We look at 12 crystals of three elements. The table gives their band gap, elastic constant C12, mean nearest-neighbour distance and formation energy. The values were calculated in GPAW 26.7.0 with WC.

| crystal | structure | band gap (eV) | C12 (GPa) | mean nearest-neighbour distance (Å) | formation energy (eV/atom) |
|---|---|---|---|---|---|
| MgTiO3 | cubic perovskite | 1.74 | 109.2 | 2.06 | -2.5883 |
| ZrCoP | half-Heusler | 1.30 | 115.1 | 2.45 | -1.0700 |
| ZrCoAs | half-Heusler | 1.23 | 101.8 | 2.50 | -0.9429 |
| HfNiGe | half-Heusler | 0.60 | 101.8 | 2.51 | -0.7964 |
| Al3AsP2 | P3m1 | 1.22 | 53.5 | 2.38 | -0.5495 |
| Al3As2P | P3m1 | 1.26 | 49.9 | 2.41 | -0.4977 |
| HfInAu | half-Heusler | 0.36 | 98.3 | 2.77 | -0.4646 |
| Ga5As4P | I-4 | 0.58 | 44.9 | 2.42 | -0.3231 |
| GaB3P4 | P-43m | 0.24 | 80.6 | 2.05 | -0.2023 |
| GaBP2 | P-4m2 | 0.19 | 38.2 | 2.11 | -0.1836 |
| LiSc2Co | Heusler | 0.00 | 50.8 | 2.75 | -0.1636 |
| Cu2CN2 | I4/mmm | 0.32 | 77.4 | 1.58 | 0.3965 |

The formation energy and the elastic constant C12 mostly move in opposite ways. A crystal with a higher formation energy usually has a lower elastic constant C12. Cu2CN2 has a higher formation energy than Ga5As4P (0.3965 eV/atom against -0.3231 eV/atom). Yet its elastic constant C12 is higher: 77.4 GPa against 44.9 GPa. The elastic constant C12 ranges from 38.2 GPa for GaBP2 to 115.1 GPa for ZrCoP.